Here we compare volume per atom and minimum direct gap for 12 crystals that contain scandium. The values come from calculations with HSE06, run in the unnamed code. One column is different. The mean atomic mass comes from the formula, not from the calculations.

```
crystal,structure,volume per atom (Å³),mean atomic mass (u),minimum direct gap (eV)
ScTaO4,P2/c,11.62,48,5.84
LuScTa2O8,I-4m2,13.61,59,5.75
Sc2TaNbO8,P2,11.59,41,5.37
ScNbO4,I4_1/a,10.87,34,5.32
ScGaO3,Pmn2_1,11.54,33,4.78
Ca2ScBiO6,R-3,13.09,43,4.27
ScGa3N4,P-43m,12.11,39,3.71
ScTaPb2O6,Fm-3m,13.40,74,3.65
Sc2AlN3,C2/c,10.36,26,2.78
Sc2GaN3,C2/c,10.71,34,2.58
Sc2S3,C2/m,21.32,37,2.32
Sc3GaInN5,Imm2,11.18,39,2.29
```

As a rule, a larger volume per atom goes with a higher mean atomic mass. Some crystals may not follow it. Not every crystal fits. Sc2S3 has a larger volume per atom than ScTaO4 (21.32 Å³ against 11.62 Å³), but a lower mean atomic mass (37 u against 48 u). The largest volume per atom belongs to Sc2S3 (21.32 Å³). The smallest volume per atom belongs to Sc2AlN3 (10.36 Å³).